Point defects in crystals that contain oxygen: calculated gap between filled and empty levels and maximum atomic spin moment

The table below gives the gap between filled and empty levels and maximum atomic spin moment for 10 point defects in crystals that contain oxygen, all of them calculated with PBE in Quantum ESPRESSO. The crystal structures were relaxed beforehand with PBEsol.

| crystal | crystal structure | defect | gap between filled and empty levels (eV) | max. spin moment of an atom (μB) |
|---|---|---|---|---|
| Ta2O5 | Pbam | As-doped, cell of 28 atoms | 0.93 | 0.4 |
| LiIO3 | P6_3 | 16.7% N | 0.42 | 0.6 |
| ZrHfO4 | P-4m2 | Hf vacancy, cell of 23 atoms | 0.25 | 0.6 |
| Al2O3 | R-3c | Pb-doped, cell of 40 atoms | 0.14 | 0.1 |
| BaLi2MgAsPO8 | P3 | 16.7% Hg | 0.13 | 0.2 |
| LiTaO3 | R3c | Zr-doped, cell of 40 atoms | 0.00 | 0.1 |
| WMoO6 | P4/n | 8.33% N | 0.00 | 0.3 |
| ZrTiPb2O6 | I4mm | 8.33% N | 0.00 | 0.5 |
| Li2TaSbO6 | R3 | Sb vacancy, cell of 39 atoms | 0.00 | 0.8 |
| LiNbO3 | R3c | Nb vacancy, cell of 39 atoms | 0.00 | 0.8 |

Knowing the gap between filled and empty levels of a crystal here gives no clear indication of its maximum atomic spin moment.